### Properties of crystals with the Heusler structure: Poisson's ratio, density and lattice parameter a

For 9 crystals with the Heusler structure, the Poisson's ratio, density and lattice parameter a were calculated with r2SCAN, using VASP, and are collected in the table.

```
crystal,Poisson's ratio,density (g/cm³),a (Å)
VAlFe2,0.22,6.954,5.66
V2CrFe,0.30,7.402,5.73
Al2NiRu,0.29,7.090,5.85
ScTaFe2,0.27,9.847,6.11
MnRu2Sn,0.28,10.456,6.20
ZrCo2Sn,0.27,8.866,6.26
MnPd2Sn,0.39,9.812,6.40
LaCdHg2,0.37,10.734,7.39
LaTlHg2,0.41,11.552,7.54
```

Where the lattice parameter a is larger, the Poisson's ratio is usually higher too. An exception is seen for ZrCo2Sn and V2CrFe: ZrCo2Sn has the larger lattice parameter a of the two (6.26 Å against 5.73 Å), yet its Poisson's ratio is lower (0.27 against 0.30). The crystals VAlFe2 and V2CrFe have nearly the same lattice parameter a (5.66 Å and 5.73 Å) but clearly different values of Poisson's ratio (0.22 and 0.30).